## Surface energy and mean nearest-neighbour distance for a set of films that contain boron

The following table gives the calculated surface energy and mean nearest-neighbour distance for each of 11 films that contain boron. All values were obtained with SevenNet-l3i5 in SevenNet.

```
crystal        crystal structure    film  surface energy (J/m²)  mean nearest-neighbour distance (Å)
B2PN(11-20)                  R3m   8.6 Å                  0.049                               1.6235
NdB6(110)                  Pm-3m   5.8 Å                  2.281                               1.8681
MgFeB4(11-20)             P6/mmm   4.5 Å                  2.039                               1.9084
MnCoB2(100)               Pmn2_1   6.0 Å                  2.717                               1.9399
Fe2MoB4(001)                Immm  18.8 Å                  2.403                               1.9454
FeCoB2(010)                 Amm2   8.6 Å                  2.711                               1.9535
CrWB2(010)                  Amm2   6.1 Å                  3.330                               1.9915
ZrB2(11-20)               P6/mmm   6.3 Å                  2.424                               1.9930
Mn2AlB2(100)                Cmmm  10.1 Å                  2.655                               2.0024
TiB(001)                    Pnma   9.1 Å                  2.905                               2.0228
W2B(101)                  I4/mcm   5.4 Å                  3.756                               2.2910
```

The mean nearest-neighbour distance ranges from 1.6235 Å for B2PN(11-20) to 2.2910 Å for W2B(101). On the whole, crystals with a higher surface energy also have a larger mean nearest-neighbour distance. The tendency does not hold in every case. Compare MnCoB2(100) and ZrB2(11-20): the former has the higher surface energy (2.717 J/m² against 2.424 J/m²), but its mean nearest-neighbour distance is smaller (1.9399 Å against 1.9930 Å). A further exception should be recorded. Of CrWB2(010) and Mn2AlB2(100), it is CrWB2(010) that has the higher surface energy (3.330 J/m², compared with 2.655 J/m² for Mn2AlB2(100)). Nevertheless, its mean nearest-neighbour distance is smaller, with 1.9915 Å for CrWB2(010) and 2.0024 Å for Mn2AlB2(100).